Calculated surface energy, mean nearest-neighbour distance and work function, films with (001) faces

We calculate surface energy, mean nearest-neighbour distance and work function for 18 films with (001) faces with LDA, running GPAW, and list the results below.

```
crystal         crystal structure    film  surface energy (J/m²)  mean nearest-neighbour distance (Å)  work function (eV)
CuSe2(001)                   Pa-3  12.0 Å                  0.356                                 2.39               5.171
AuSn2(001)                 I4/mmm  12.9 Å                  0.394                                 2.95               4.558
MnSe(001)               rock salt   5.1 Å                  0.425                                 2.49               4.627
PdPtSe2S2(001)             P2_1/c  11.3 Å                  0.751                                 2.27               4.856
InAu3(001)                   Pmmn  10.2 Å                  0.874                                 2.82               4.984
Si(001)                  I4_1/amd   6.6 Å                  1.173                                 2.40               4.478
RhSn(001)                   P2_13   5.1 Å                  1.251                                 2.60               4.664
PtGe(001)                    Pnma  12.1 Å                  1.497                                 2.46               4.838
TiN(001)                rock salt   4.2 Å                  1.771                                 2.03               3.069
SiC(001)                rock salt   4.1 Å                  1.808                                 1.99               4.870
MoO2(001)                P4_2/mnm   4.0 Å                  1.918                                 1.90               3.685
ScZr2C3(001)               I4/mmm   6.9 Å                  1.965                                 2.25               4.687
NbSi2(001)                 I4/mmm   4.1 Å                  2.160                                 2.47               4.480
Be3Cu(001)                   C2/m  19.3 Å                  2.435                                 2.18               4.627
MoSi2(001)                 I4/mmm   3.9 Å                  2.618                                 2.46               4.516
Nb(001)                       bcc   9.8 Å                  2.739                                 2.74               3.906
CoB(001)                     Pnma   5.8 Å                  3.764                                 1.87               5.399
CuW(001)                     Cmme   8.0 Å                  3.958                                 2.48               5.688
```

Among these crystals, CuW(001) shows the largest work function (5.688 eV), while TiN(001) shows the smallest (3.069 eV). For this set, knowing the work function tells us little about the surface energy. For the 3 entries that contain copper, the mean work function comes to 5.162 eV. The other entries give 4.508 eV.